**Crystals of space group I-4m2: calculated shear modulus, basal-plane phonon-limited resistivity at 300 K and electron mean free path at 300 K**

The table below lists the shear modulus, basal-plane phonon-limited resistivity at 300 K and electron mean free path at 300 K of 13 crystals of space group I-4m2, calculated with PBEsol in the unnamed plane-wave code.

| crystal | shear modulus (GPa) | basal-plane phonon-limited resistivity at 300 K (μΩ cm) | electron mean free path at 300 K (nm) |
|---|---|---|---|
| PdPtGe | 45 | 8 | 22.65 |
| InAgAu2 | 27 | 7 | 13.31 |
| AlCuAu2 | 30 | 10 | 11.90 |
| InAu2Pd | 28 | 11 | 11.22 |
| BaMgAl3 | 36 | 18 | 10.71 |
| ZrPtRuSi2 | 100 | 26 | 7.07 |
| HfPtRuSi2 | 95 | 29 | 6.46 |
| HfPdRuSi2 | 89 | 29 | 6.26 |
| WMoC | 192 | 20 | 5.88 |
| Hf2NbAlN4 | 171 | 19 | 4.77 |
| TiMoC | 103 | 43 | 3.87 |
| TiWC | 108 | 44 | 3.66 |
| Nb4CN2 | 158 | 36 | 3.18 |

The highest shear modulus in the table belongs to WMoC (192 GPa), the lowest to InAgAu2 (27 GPa). Electron mean free path at 300 K and shear modulus tend to move in opposite directions here, with some exceptions. Compare PdPtGe with InAu2Pd. The electron mean free path at 300 K of PdPtGe is longer (22.65 nm against 11.22 nm), yet its shear modulus (45 GPa) is higher than that of InAu2Pd (28 GPa).

Some of these crystals exist only on paper, and calculations like these do not tell which ones can be made.